## Calculated electron affinity, ionisation energy and minimum direct gap for films with (11-20) faces

For 10 films with (11-20) faces, we calculated the electron affinity, ionisation energy and minimum direct gap with PW91 in GPAW, and the results are listed in the table. Keep in mind that the structures were not relaxed with the same method: the relaxation was done with r2SCAN.

```
crystal            crystal structure                    film  electron affinity (eV)  ionisation energy (eV)  minimum direct gap (eV)
Mg2SeS(11-20)                      –   8 Å, S at the surface                    3.45                   6.483                    3.037
MgSe(11-20)                        –  8 Å, Se at the surface                    3.54                   6.412                    2.869
Zn2BeSeS2(11-20)                P3m1                   5.6 Å                    3.76                   6.027                    2.404
MgO(11-20)                  wurtzite                  16.5 Å                    2.39                   5.658                    3.272
B3SbAs2(11-20)                  P3m1                   3.5 Å                    4.14                   5.249                    1.438
ZnSiN2(11-20)                   P3m1                   7.6 Å                    4.10                   5.170                    1.068
AlInSbP(11-20)                   R3m                   8.6 Å                    3.81                   4.992                    1.202
InSb(11-20)                 wurtzite                   7.0 Å                    4.05                   4.821                    1.150
GeSn2Te2Se(11-20)               P3m1                   8.5 Å                    4.01                   4.800                    0.927
HfSiC2(11-20)                   P3m1                   6.7 Å                    2.63                   3.784                    1.162
```

- You will see that ionisation energy and minimum direct gap tend to rise together: where the ionisation energy is higher, the minimum direct gap is mostly larger as well.
- A counterexample is MgSe(11-20), which has a higher ionisation energy than MgO(11-20) (6.412 eV against 5.658 eV) and still a minimum direct gap that is smaller (2.869 eV against 3.272 eV).
- ZnSiN2(11-20) and HfSiC2(11-20) likewise do not follow the tendency. With 5.170 eV, ZnSiN2(11-20) has the higher ionisation energy (compared with 3.784 eV for HfSiC2(11-20)), but the minimum direct gap of ZnSiN2(11-20) is smaller, 1.068 eV as opposed to 1.162 eV.
- Of all the crystals listed, Mg2SeS(11-20) has the highest ionisation energy (6.483 eV) and HfSiC2(11-20) the lowest (3.784 eV).
- Averaged over the 3 crystals that contain magnesium, the ionisation energy is 6.184 eV, compared with 4.978 eV for the remaining ones.